The table below lists the mean nearest-neighbour distance and formation energy of 20 crystals of 5 elements, calculated with MACE-MPA-0 in MACE.

| crystal | mean nearest-neighbour distance (Å) | formation energy (eV/atom) |
|---|---|---|
| Na2Ga2SiGe3O12 (P1) | 1.81 | −2.089 |
| TaNbSbAsO10 (Amm2) | 1.85 | −2.015 |
| NaLiLa2Ti4O12 (P1) | 1.97 | −3.199 |
| SrZrTiPbO6 (Pmm2) | 2.07 | −2.926 |
| LaNbAlPbO6 (P4_2/mmc) | 2.11 | −2.671 |
| Sr3ZrHfTiO9 (Amm2) | 2.14 | −3.384 |
| Ba2Hf4SnPbO12 (Pmm2) | 2.16 | −3.115 |
| BaSrScNbO6 (R3) | 2.17 | −3.223 |
| SrDyCdSbO6 (F-43m) | 2.20 | −2.261 |
| BaNaZrBiO6 (P4/nmm) | 2.27 | −2.308 |
| CsRbKScH6 (F-43m) | 2.33 | −0.337 |
| CoNiPd2Si2Sn2 (Pm) | 2.39 | −0.272 |
| Cd2GeSnAsP3 (Pm) | 2.47 | −0.051 |
| Y2InTlSe2O2 (Pmm2) | 2.51 | −1.686 |
| AlGaIn2SbAs3 (Cm) | 2.58 | −0.227 |
| Mg5HgTe2Se3S (Cm) | 2.62 | −0.980 |
| Mg4ZnHg3Te6Se2 (Cm) | 2.71 | −0.612 |
| Ti4TaNbAl9Mo (Pmmm) | 2.78 | −0.355 |
| La4Mn2FeCoSn4 (I-42m) | 2.89 | −0.393 |
| Y2Sc2AlInSb6 (P2/m) | 2.99 | −0.565 |

- Y2Sc2AlInSb6 has the largest mean nearest-neighbour distance in the table, at 2.99 Å, and Na2Ga2SiGe3O12 the smallest, at 1.81 Å.
- Crystals with a higher formation energy mostly have a larger mean nearest-neighbour distance as well.
- Na2Ga2SiGe3O12 and BaSrScNbO6 go against this: Na2Ga2SiGe3O12 has a formation energy of −2.089 eV/atom and BaSrScNbO6 one of −3.223 eV/atom, but the mean nearest-neighbour distance is 1.81 Å for Na2Ga2SiGe3O12 and 2.17 Å for BaSrScNbO6, so that of Na2Ga2SiGe3O12 is smaller.